The table below collects the static permittivity, transverse speed of sound, volume per atom and bulk modulus of 12 crystals with the spinel structure that contain oxygen, all of them calculated with PBEsol in VASP.

| crystal | static relative permittivity | transverse speed of sound (km/s) | volume per atom (Å³) | bulk modulus (GPa) |
|---|---|---|---|---|
| Mg2SiO4 | 8 | 5.794 | 9.41 | 184.52 |
| MgAl2O4 | 8 | 5.266 | 9.51 | 191.99 |
| ZnAl2O4 | 9 | 4.746 | 9.48 | 202.75 |
| MgGa2O4 | 10 | 3.879 | 10.45 | 176.38 |
| Mg2SnO4 | 10 | 3.703 | 11.28 | 151.86 |
| CdAl2O4 | 9 | 3.664 | 10.56 | 187.41 |
| ZnGa2O4 | 11 | 3.645 | 10.40 | 190.82 |
| Sc2CdO4 | 16 | 3.417 | 12.93 | 153.36 |
| MgIn2O4 | 9 | 3.176 | 12.82 | 141.83 |
| Li2MoO4 | 11 | 3.139 | 10.57 | 71.84 |
| HfZn2O4 | 13 | 2.488 | 11.55 | 172.54 |
| Rb2MoO4 | 7 | 2.145 | 19.31 | 38.80 |

The bulk modulus and the volume per atom tend to run in opposite directions: where the bulk modulus is higher, the volume per atom is mostly smaller. A departure from this tendency is seen for Sc2CdO4 and Li2MoO4. Of the two, Sc2CdO4 has the higher bulk modulus, 153.36 GPa compared with 71.84 GPa, whereas its volume per atom, 12.93 Å³, is larger than the 10.57 Å³ of Li2MoO4.

The bulk modulus decreases throughout the series MgAl2O4 191.99 GPa, MgGa2O4 176.38 GPa, MgIn2O4 141.83 GPa, in which one element descends its group of the periodic table. Among these crystals the bulk modulus is highest for ZnAl2O4, at 202.75 GPa, and lowest for Rb2MoO4, at 38.80 GPa. A mean bulk modulus of 194.05 GPa is found for the 3 crystals that contain aluminium, and of 142.44 GPa for the rest.